# Calculated values of Fermi velocity and density for crystals of space group Amm2

The following table reports calculated Fermi velocity and density for 6 crystals of space group Amm2, obtained with PBEsol in VASP. The mean atomic mass is determined by the composition and is therefore not an outcome of the calculations.

\begin{tabular}{lrrr}
\hline
crystal & mean atomic mass (u) & mean Fermi velocity (×10⁵ m/s) & density (g/cm³) \\
\hline
InCuSn & 99 & 11.004 & 8.120 \\
NbWB2 & 75 & 5.968 & 11.585 \\
Ca2ZnAg & 63 & 4.703 & 4.086 \\
CaZrSi2 & 47 & 4.108 & 3.988 \\
Gd2SiGe & 104 & 3.287 & 7.813 \\
LaTaCoAu & 144 & 2.997 & 11.844 \\
\hline
\end{tabular}

The density and the mean atomic mass are positively correlated: where the density is higher, the mean atomic mass is usually higher too. This trend is not without exceptions. NbWB2 has a higher density than Gd2SiGe (11.585 g/cm³ against 7.813 g/cm³), yet its mean atomic mass is lower (75 u against 104 u). Although the atoms in Gd2SiGe are heavier than those in NbWB2, each occupies more space, 22.06 Å³ compared with 10.69 Å³. Density being mean atomic mass over volume per atom, this larger volume is what makes Gd2SiGe the less dense crystal.